### The electron affinity, ionisation energy and minimum direct gap of films with (100) faces from calculation

The table below collects the electron affinity, ionisation energy and minimum direct gap of 8 films with (100) faces, all of which were calculated at the PBE+D3(BJ) level with CP2K 2026.2. The crystal structures used here had previously been relaxed with r2SCAN.

```
crystal	crystal structure	film	electron affinity (eV)	ionisation energy (eV)	minimum direct gap (eV)
Ca4P2O(100)	I4/mmm	11.3 Å	2.63	2.9	0.2
BaCdPF(100)	P4/nmm	13.1 Å	2.43	3.6	1.1
AlGa4As5(100)	Imm2	8.1 Å	3.78	4.9	1.1
AlGa2Sb2As(100)	Imm2	4.3 Å	4.08	4.9	0.9
AlGa2N3(100)	Imm2	4.7 Å	4.00	5.3	1.5
GaAlN2(100)	P-4m2	7.9 Å	3.64	5.5	2.2
Al4GaP5(100)	Imm2	7.8 Å	4.22	5.7	1.5
SrBiClO2(100)	Cmcm	5.7 Å	3.83	6.0	2.2
```

Those 3 crystals in the table that contain phosphorus show a mean minimum direct gap of 0.9 eV, the rest one of 1.6 eV. In most of these crystals a larger minimum direct gap is matched by a higher ionisation energy, although this holds as a tendency rather than a rule. One pair that goes against it is BaCdPF(100) and AlGa2Sb2As(100). Although BaCdPF(100) has the larger minimum direct gap, 1.1 eV compared with 0.9 eV, its ionisation energy of 3.6 eV is lower than the 4.9 eV of AlGa2Sb2As(100).